The following table gives calculated values of the transverse speed of sound, effective electron mass and Poisson's ratio for 7 crystals that contain tin. All calculations were carried out with PBEsol in Quantum ESPRESSO.

```
crystal,structure,transverse speed of sound (km/s),electron mass (mₑ),Poisson's ratio
Cs2SnF6,Fm-3m,1.154,0.72,0.3249
CsRbSnF6,P3m1,1.524,0.65,0.3011
SnC,zinc blende,3.599,0.08,0.2317
SnSiO4,Pnc2,3.825,0.27,0.3219
Si2SnPbO8,Cmmm,3.963,0.22,0.2933
GeSnO4,Cmmm,4.005,0.19,0.2864
SiGe2SnO8,P2/m,4.623,0.26,0.2653
```

Of all the crystals listed, Cs2SnF6 had the largest effective electron mass and SnC the smallest. In most cases, a crystal with a larger effective electron mass than another also had a higher Poisson's ratio. One exception was CsRbSnF6: its effective electron mass was larger than that of SnSiO4 (0.65 mₑ against 0.27 mₑ), yet its Poisson's ratio, 0.3011, was lower than the 0.3219 of SnSiO4.

Whether every one of these crystals could be made was not settled by such calculations. Some were known only on paper.